# Outward shift of the neighbours and defect formation energy of point defects in crystals that contain boron

The values of outward shift of the neighbours and defect formation energy in this table are calculated, not measured. They come from PET-OMat-S runs in UPET for 11 point defects in crystals that contain boron.

| crystal | crystal structure | defect | mean outward shift of neighbours (Å) | defect formation energy (eV) |
|---|---|---|---|---|
| AlInB2P4 | R3m | Al vacancy, cell of 31 atoms | -0.27 | 2.545 |
| AlB3Sb2P2 | Cmm2 | Al vacancy, cell of 31 atoms | -0.26 | 0.356 |
| Li3BS3 | Pnma | S vacancy (site 1 of 2), cell of 27 atoms | -0.26 | 3.938 |
| B2SbAs | R3m | Sb vacancy, cell of 27 atoms | -0.05 | 4.727 |
| W3MoB8 | P3m1 | Mo vacancy, cell of 47 atoms | -0.04 | 2.816 |
| MoB2 | P6_3/mmc | B vacancy (site 2 of 3), cell of 47 atoms | -0.04 | 0.381 |
| VMoB4 | Pmmm | B vacancy (site 2 of 2), cell of 23 atoms | -0.03 | -0.056 |
| NbMoB4 | Pmmm | B vacancy (site 1 of 2), cell of 23 atoms | 0.02 | 0.218 |
| LiBC5 | Amm2 | C vacancy (site 3 of 3), cell of 27 atoms | 0.04 | 5.153 |
| BN | – | B vacancy, sheet, cell of 31 atoms | 0.06 | 7.353 |
| GaBN2 | P3m1 | N vacancy (next to 3 B and 1 Ga), cell of 35 atoms | 0.17 | 2.759 |

These data show no clear trend of outward shift of the neighbours with defect formation energy. Averaged over the 4 crystals that contain molybdenum, the defect formation energy is 0.840 eV. Averaged over all others, it is 3.833 eV. The energies given are for neutral defects. Atoms are taken from or returned to the pure elements.